Using VASP 6.6.1 with r2SCAN+D3(BJ), we computed the substitution energy and density of states near the Fermi level of 8 tellurium-doped crystals that contain sulfur. The results are listed in the table.

| crystal | crystal structure | defect | substitution energy (eV) | DOS within 0.4 eV of the Fermi level (states/eV per atom) |
|---|---|---|---|---|
| VS2 | CdI2 type | Te-doped, cell of 27 atoms | 1.07 | 0.61 |
| TaS2 | R-3m | Te-doped, cell of 24 atoms | 1.47 | 0.45 |
| NbWSeS3 | Cm | Te-doped, cell of 24 atoms | 0.92 | 0.40 |
| TaWSeS3 | P3m1 | Te-doped, cell of 36 atoms | 0.88 | 0.33 |
| TaPt3Se4S4 | P3m1 | Te-doped, cell of 36 atoms | 1.12 | 0.21 |
| TiPt3Se7S | Pm | Te-doped, cell of 24 atoms | 0.25 | 0.15 |
| NbW3Se6S2 | P3m1 | Te-doped, cell of 36 atoms | 0.89 | 0.23 |
| ReW3SeS7 | P3m1 | Te-doped, cell of 36 atoms | 1.57 | 0.22 |

Te-doped ReW3SeS7 came out with the highest substitution energy, 1.57 eV, and Te-doped TiPt3Se7S with the lowest substitution energy, 0.25 eV. Within this set of crystals, density of states near the Fermi level and substitution energy showed no clear connection.

The defects had no charge, and the energies assumed that atoms were exchanged with the pure elements.